**Computed distance to the site's neighbours and change in volume per atom for a set of point defects in crystals that contain oxygen**

This table lists 10 point defects in crystals that contain oxygen together with their distance to the site's neighbours and change in volume per atom, each computed with PET-OMat-S as implemented in UPET.

```
crystal	crystal structure	defect	mean distance to neighbours (Å)	change in volume (%)
Ti2O	CdI2 type	11.1% N	2.10	0.1
LaLuO3	Pnma	8.33% Cl	2.74	6.5
InAg3O2	R-3m	Mg-doped, cell of 24 atoms	1.90	-1.4
VAg3O4	C2/c	F-doped, cell of 32 atoms	1.86	0.9
SiO2	P1	B-doped, cell of 48 atoms	1.48	-2.8
Sc2O3	R-3c	3.57% Pb	2.36	1.2
Bi2SeO2	I4/mmm	Be-doped, cell of 25 atoms	1.77	-2.5
AlGaO3	C2/m	8.33% N	2.01	1.5
TiWO5	Cc	Ta-doped, cell of 28 atoms	2.00	0.9
TiSiO4	F-43m	In-doped, cell of 24 atoms	1.99	4.2
```

In broad terms, the change in volume per atom tends to be larger where the distance to the site's neighbours is larger. Comparing Ti2O with 11.1% N with In-doped TiSiO4 illustrates a departure from the trend. With a distance to the site's neighbours of 2.10 Å against 1.99 Å, Ti2O with 11.1% N might be expected to follow the pattern, yet its change in volume per atom of 0.1 % is smaller than the 4.2 % found for In-doped TiSiO4. The distance to the site's neighbours is largest for LaLuO3 with 8.33% Cl, at 2.74 Å, and smallest for B-doped SiO2, at 1.48 Å.